Table of volume per atom and formation energy for crystals that contain titanium

For 16 crystals that contain titanium the volume per atom and formation energy were computed with rVV10, using the unnamed plane-wave code, and the results are listed below.

```
crystal      structure  volume per atom (Å³)  formation energy (eV/atom)
HfTiO6              Pm                11.104                      −2.393
TiNb3O8           P2/m                11.813                      −2.859
Ti2N            rutile                12.576                      −1.330
MgTiGe2O5         P3m1                14.357                      −1.975
Ti2CCl2          P-3m1                15.759                      −1.512
TiInP2          P4/mmm                19.162                      −0.301
TiNbSe          P4/nmm                19.233                      −0.710
Ti3ReTeS7         P3m1                20.002                      −0.989
Ti3Se2S4         P-3m1                20.600                      −1.327
TiSnS4           P-6m2                21.311                      −0.719
TiTeS               Cm                24.396                      −0.939
TiSn2TeSeS4         Cm                25.226                      −0.612
HfTi2GeSe8        Pmm2                25.247                      −0.756
TiPtMo2Te8        Pmm2                27.012                      −0.180
HfTiGe2Te8          Cm                30.056                      −0.368
MgTiSnTe4          R3m                30.495                      −0.462
```

The formation energy is highest for TiPtMo2Te8, with −0.180 eV/atom, and lowest for TiNb3O8, with −2.859 eV/atom. The volume per atom and the formation energy broadly move together here. A larger volume per atom usually means a higher formation energy, though not in every case. HfTi2GeSe8 goes against this. Its volume per atom is larger than that of TiInP2 (25.247 Å³ against 19.162 Å³), yet its formation energy is lower (−0.756 eV/atom against −0.301 eV/atom). The 3 crystals that contain oxygen have a mean formation energy of −2.409 eV/atom, while the rest average −0.785 eV/atom.